Calculations with PBE in the unnamed code gave the change in volume per atom, maximum gap near the Fermi level and distance to the site's neighbours of 13 point defects in crystals that contain strontium. The table shows the results.

```
crystal,crystal structure,defect,change in volume (%),max. gap near the Fermi level (eV),mean distance to neighbours (Å)
SrSnO3,Imma,"Cl-doped, cell of 40 atoms",4.7,1.25,2.5072
Ba2SrZr2SnO9,Cmmm,"F-doped, cell of 30 atoms",3.2,2.66,2.3354
SrCeO3,P3m1,"K-doped, cell of 30 atoms",2.9,1.87,2.8251
SrCa2F6,I4/mmm,25% In,1.8,3.40,2.4677
SrHfO3,I4/mcm,"Ba-doped, cell of 40 atoms",0.8,4.06,2.8437
Sr4TaAlO8,C2/m,6.25% N,0.7,2.37,2.0441
Sr2ZrHfO6,I4/m,"N-doped, cell of 30 atoms",0.6,2.95,2.1458
SrFe2P4O14,P-1,"Ge-doped, cell of 42 atoms",0.1,0.86,1.9077
BaSrIn2O5,Cc,"Pb-doped, cell of 36 atoms",-0.4,1.31,2.8026
SrMn2O4,I4_1/a,"Ni-doped, cell of 28 atoms",-0.5,0.83,1.8462
SrTiO3,cubic perovskite,12.5% Lu,-0.7,2.04,2.6915
SrWO4,I4_1/amd,25% V,-1.1,3.72,1.7220
BaSrHfTiO6,F-43m,"Y-doped, cell of 40 atoms",-1.3,2.71,2.7402
```

In this table, the maximum gap near the Fermi level of Ba-doped SrHfO3 is the largest, at 4.06 eV. That of Ni-doped SrMn2O4 is the smallest, at 0.83 eV. In this set, the maximum gap near the Fermi level does not follow the distance to the site's neighbours in any clear way.